## Calculated mean nearest-neighbour distance and density of states near the Fermi level for films that contain molybdenum

The table lists 15 films that contain molybdenum together with their mean nearest-neighbour distance and density of states near the Fermi level, as calculated with LDA in SIESTA.

```
crystal           crystal structure                     film  mean nearest-neighbour distance (Å)  DOS within 0.2 eV of the Fermi level (states/eV per atom)
Pt2Mo(001)                     Immm                    4.1 Å                                2.707                                                      1.926
TaNbMo2(010)                      –   9 Å, Nb at the surface                                2.700                                                      0.894
TaWMo2(010)                       –    9 Å, W at the surface                                2.660                                                      0.732
TiTaMo2(010)                      –   9 Å, Ti at the surface                                2.653                                                      1.199
Ta2Nb3Mo4(10-10)                  –  12 Å, Ta at the surface                                2.650                                                      0.882
Nb2WMo2(100)                   C2/m                   13.0 Å                                2.647                                                      0.650
TiNbMo2(010)                   Imm2                    8.8 Å                                2.609                                                      1.076
Nb3W2Mo4(10-10)                   –   12 Å, W at the surface                                2.608                                                      0.713
NbMo2(10-10)                      –  12 Å, Mo at the surface                                2.603                                                      0.726
TiMo(100)                      Cmmm                   14.3 Å                                2.581                                                      1.191
Ta2Cr3Mo5(010)                    –  11 Å, Ta at the surface                                2.568                                                      0.855
Ti3Mo2Ge10(001)                   –  11 Å, Mo at the surface                                2.567                                                      0.720
Ta7Mo2B6(100)                     –   9 Å, Mo at the surface                                2.150                                                      0.586
MoB(001)                       Cmcm                    9.2 Å                                2.032                                                      0.640
VMoN2(10-10)                  P-3m1                    9.7 Å                                2.017                                                      0.499
```

Where the density of states near the Fermi level is higher, the mean nearest-neighbour distance is usually larger too. A case that breaks the pattern is TiMo(100) next to TaWMo2(010). Its density of states near the Fermi level is higher, 1.191 states/eV per atom compared with 0.732 states/eV per atom, and still its mean nearest-neighbour distance is smaller, 2.581 Å compared with 2.660 Å.